Calculated values of the effective hole mass and formation energy are presented for 13 crystals that contain sulfur. The calculations were carried out with Quantum ESPRESSO at the PBEsol level.

| crystal | structure | hole mass (mₑ) | formation energy (eV/atom) |
|---|---|---|---|
| Cs3AuS | P6_3/mmc | 3.46 | -0.56 |
| Cd3Se2S | Imm2 | 0.16 | -0.58 |
| Ta3VS10 | P-4 | 0.71 | -0.62 |
| Zn2Cd2SeS3 | R3m | 0.30 | -0.65 |
| Nb2Pd3S8 | Pbam | 0.74 | -0.77 |
| Li2CdGeS4 | Pmn2_1 | 0.78 | -0.87 |
| Ti2AlTlS6 | Pmm2 | 0.75 | -0.89 |
| LiCrS2 | C2/m | 1.54 | -1.04 |
| Na8SeS3 | Pm-3m | 0.88 | -1.06 |
| CaPbS2 | R-3m | 0.31 | -1.37 |
| Mg5SeS4 | R3m | 0.70 | -1.38 |
| Ca4Te3S | Pm-3m | 0.32 | -1.72 |
| La4Te2SO3 | C222 | 0.60 | -2.64 |

Values of the effective hole mass range from 0.16 mₑ for Cd3Se2S to 3.46 mₑ for Cs3AuS. Within this set, the formation energy shows no evident dependence on the effective hole mass.